**A comparison of band gap and effective electron mass across crystals of space group Pm**

For 8 crystals of space group Pm, we collect here the band gap and effective electron mass as obtained from PBEsol calculations carried out in GPAW.

| crystal | band gap (eV) | electron mass (mₑ) |
|---|---|---|
| Na8Tl2Br2Cl3F5 | 1.476 | 1.29 |
| ZrSiGeN4 | 2.065 | 0.65 |
| La8Se3S3N4 | 0.928 | 0.86 |
| ZrSi4GeN8 | 2.507 | 0.77 |
| MgZn3SeS3 | 1.946 | 0.17 |
| GaAlSb2 | 0.432 | 0.04 |
| Ba4Cl5F3 | 5.127 | 0.85 |
| TaNbVSbO10 | 1.233 | 1.51 |

There is no evident connection here between the effective electron mass and the band gap. Consider La8Se3S3N4 and Ba4Cl5F3: their effective electron masses nearly coincide (0.86 mₑ and 0.85 mₑ), whereas the band gap is 0.928 eV for the former and 5.127 eV for the latter. The effective electron mass ranges from 0.04 mₑ for GaAlSb2 to 1.51 mₑ for TaNbVSbO10.